# Calculated formation energy, density and volume per atom of crystals that contain tellurium

The formation energy, density and volume per atom of 9 crystals that contain tellurium were calculated with UPET at the PET-OMat-S+D3(BJ) level and are collected in the table. The mean atomic mass column is derived from the formula and is not a result of the runs.

```
crystal         structure  formation energy (eV/atom)  density (g/cm³)  mean atomic mass (u)  volume per atom (Å³)
W2TeSe3             P-6m2                      -0.417             9.64                122.03                  21.0
MoTeSe               P3m1                      -0.457             7.65                100.84                  21.9
Bi5SbTe8Se             Cm                      -0.232             7.64                151.10                  32.8
Sc2Bi2Te3S3            Cm                      -0.918             6.11                 98.69                  26.8
AlGa3Ag4Te4Se4         C2                      -0.318             5.68                 93.37                  27.3
Zn5Te4Se              I-4                      -0.435             5.63                 91.63                  27.0
Zn10Te3SeS6            P1                      -0.676             4.91                 65.40                  22.1
CaY2Te2Se2           P2/m                      -1.715             4.91                 90.15                  30.5
Al8Te2Se3S3          P3m1                      -0.610             3.39                 50.26                  24.6
```

In most cases a crystal with a higher mean atomic mass also has a higher density. The tendency does not hold for Bi5SbTe8Se against W2TeSe3: the mean atomic mass is higher for Bi5SbTe8Se (151.10 u against 122.03 u), whereas its density is lower (7.64 g/cm³ against 9.64 g/cm³). More room per atom explains it: Bi5SbTe8Se has 32.8 Å³ and W2TeSe3 only 21.0 Å³, so Bi5SbTe8Se is less dense in spite of its heavier atoms. The mean density is 4.80 g/cm³ for the 3 crystals that contain sulfur and 6.86 g/cm³ for the others.